Table of crystals of space group Pm-3m with densities of states near the Fermi level

We calculate densities of states near the Fermi level for 11 crystals of space group Pm-3m with PBE, running GPAW 26.7.0, and list the results below. Before these calculations, another method, PBEsol, relaxes the crystal structures. Unlike the other columns, the mean atomic mass is read off the formula rather than computed.

```
crystal,mean atomic mass (u),DOS within 0.2 eV of the Fermi level (states/eV per atom)
Ti4C3N,30,0.22
CdNi3O4,44,0.36
TiNb3N4,48,0.47
HfTi3N4,47,0.42
Ti3NbN4,37,0.42
Hf4C3N,96,0.17
CdSn3O4,67,0.12
Ti3CdN,54,0.82
V3CdN,56,1.42
Sc3BBi,71,0.52
Zr4C3N,52,0.20
```

In this table the mean atomic mass and the density of states near the Fermi level show no clear relation.